**Calculated defect formation energy and maximum gap near the Fermi level for point defects in crystals that contain silicon**

This table covers 9 point defects in crystals that contain silicon. It shows defect formation energy and maximum gap near the Fermi level. These were computed with r2SCAN, using VASP.

| crystal | crystal structure | defect | defect formation energy (eV) | max. gap near the Fermi level (eV) |
|---|---|---|---|---|
| MgSiN2 | I-42d | Si-on-N antisite, cell of 32 atoms | 8.35 | 0.709 |
| SiC | P6_3mc | C vacancy (site 2 of 2), cell of 31 atoms | 4.70 | 0.835 |
| ZrSiC2 | R3m | Si interstitial, cell of 65 atoms | 1.61 | 1.057 |
| Si4SnC5 | R3m | Cu interstitial, cell of 41 atoms | 5.48 | 1.259 |
| MgZnSiO4 | Imma | Si-on-Mg antisite, cell of 28 atoms | 5.38 | 1.795 |
| Si3Sn9O16 | C222 | Sn vacancy (site 2 of 3), cell of 27 atoms | 3.17 | 1.812 |
| SiGe3O8 | P2/m | Ge vacancy (site 2 of 2), cell of 47 atoms | 12.39 | 2.653 |
| Ge2SiN4 | Cc | Si-on-Ge antisite (site 2 of 2), cell of 28 atoms | −2.64 | 3.170 |
| BeSiN2 | I-42d | Si vacancy, cell of 31 atoms | 9.67 | 3.663 |

The maximum gap near the Fermi level ranges from 0.709 eV for the Si-on-N antisite in MgSiN2 to 3.663 eV for the Si vacancy in BeSiN2. In this table, defect formation energy and maximum gap near the Fermi level show no clear relation. The mean maximum gap near the Fermi level is 1.050 eV for the 3 crystals that contain carbon, and 2.300 eV for the others.

Defect energies are given for neutral defects, with atoms taken from or added to the pure elements.